# Computed transverse speed of sound, longitudinal speed of sound and bulk modulus, crystals of space group P31m

Entries: 13 crystals of space group P31m. Columns: transverse speed of sound, longitudinal speed of sound and bulk modulus, as calculated with GFN1-xTB in tblite.

| crystal | transverse speed of sound (km/s) | longitudinal speed of sound (km/s) | bulk modulus (GPa) |
|---|---|---|---|
| B6PN5 | 9.14 | 14.387 | 321 |
| B6AsN5 | 7.96 | 12.668 | 312 |
| ZrSi5C6 | 4.97 | 9.271 | 186 |
| Si3Ge2PbC6 | 4.34 | 7.480 | 175 |
| Al5GaAs3P3 | 3.17 | 5.808 | 68 |
| Al3GaIn2P6 | 3.09 | 5.776 | 70 |
| Si6Ge5Sn | 3.09 | 5.740 | 77 |
| Si2GeSn | 2.78 | 5.377 | 77 |
| Ga5InAs3P3 | 2.66 | 4.863 | 66 |
| AlGa2In3As3P3 | 2.32 | 4.548 | 64 |
| In6P5N | 2.29 | 4.580 | 67 |
| Cu6BrCl5 | 1.73 | 4.249 | 58 |
| Cu6Br5Cl | 1.58 | 3.781 | 52 |

The longitudinal speed of sound spans 3.781 km/s (Cu6Br5Cl) to 14.387 km/s (B6PN5). As a rule, though not without exceptions, a crystal with a higher transverse speed of sound also has a higher longitudinal speed of sound.

AlGa2In3As3P3 and In6P5N run against this: AlGa2In3As3P3 has the higher transverse speed of sound (2.32 km/s against 2.29 km/s), yet its longitudinal speed of sound is lower, 4.548 km/s against 4.580 km/s. Crystals that contain nitrogen, 3 in all, show a mean longitudinal speed of sound of 10.545 km/s. For the others the mean is 5.689 km/s. Some of these crystals exist only on paper, and the calculations do not tell which of them can be made.